### Crystals that contain boron: density and formation energy

Each row is one of 7 crystals that contain boron. The columns give density and formation energy. Every value was calculated with r2SCAN+D3(BJ)-ATM, using the unnamed code.

| crystal | structure | density (g/cm³) | formation energy (eV/atom) |
|---|---|---|---|
| In3B5N8 | P3m1 | 4.6 | 0.122 |
| InBPN | P3m1 | 5.1 | −0.263 |
| Al2InBP4 | R3m | 3.2 | −0.311 |
| Al3B5N8 | P3m1 | 2.5 | −0.628 |
| AlBPN | P3m1 | 3.0 | −0.894 |
| GaBPN | P3m1 | 4.5 | −0.527 |
| ScBN2 | R-3m | 4.2 | −0.401 |

InBPN has the highest density in the table: 5.1 g/cm³. Al3B5N8 has the lowest: 2.5 g/cm³. Sorting by density roughly sorts by formation energy too. The crystals with a higher density mostly show a higher formation energy. GaBPN goes against this trend. Its density is higher than that of Al2InBP4, 4.5 g/cm³ against 3.2 g/cm³. Yet its formation energy is lower, −0.527 eV/atom against −0.311 eV/atom. One element steps down its group in the series AlBPN 3.0 g/cm³, GaBPN 4.5 g/cm³, InBPN 5.1 g/cm³. Each step raises the density.